Band gap and effective hole mass for a set of crystals that contain sulfur

Listed below are the band gap and effective hole mass of 12 crystals that contain sulfur. None of the values is taken from experiment: each was calculated with LDA, with GPAW used for the runs. Prior to these calculations, each crystal structure was relaxed with r2SCAN+rVV10.

| crystal | structure | band gap (eV) | hole mass (mₑ) |
|---|---|---|---|
| In2Ge2S5 | P-3m1 | 0.4 | 0.783 |
| CdSn5S6 | Pm | 0.5 | 0.333 |
| Sn4Se3S | Pm | 0.6 | 0.353 |
| WMo3Te3Se3S2 | Pm | 0.6 | 1.243 |
| GeSnSeS | Pm | 0.7 | 0.428 |
| WMo3TeSe3S4 | Pm | 0.8 | 0.998 |
| WMo3Te4Se3S | Pm | 0.8 | 1.477 |
| WMo3Se3S5 | Pm | 0.8 | 0.869 |
| Ge4Se3S | Cm | 0.9 | 1.347 |
| Ge4Se3S | Cc | 0.9 | 1.609 |
| Ge4Se3S | Pm | 0.9 | 1.475 |
| MgSnP2S6 | C2 | 1.5 | 0.939 |

Crystals with a larger band gap are generally found to have a larger effective hole mass as well, although the trend is not followed in every case. The trend does not hold for MgSnP2S6 and WMo3Te4Se3S: although MgSnP2S6 has the larger band gap of the two (1.5 eV against 0.8 eV), its effective hole mass of 0.939 mₑ is smaller than the 1.477 mₑ of WMo3Te4Se3S. For the 4 crystals that contain tin, the effective hole mass averages 0.513 mₑ. The remaining crystals average 1.225 mₑ. The largest effective hole mass in the table is found for Ge4Se3S (Cc), at 1.609 mₑ, and the smallest effective hole mass for CdSn5S6, at 0.333 mₑ. These calculations say nothing about whether each crystal can be made. Some of the crystals considered exist only on paper.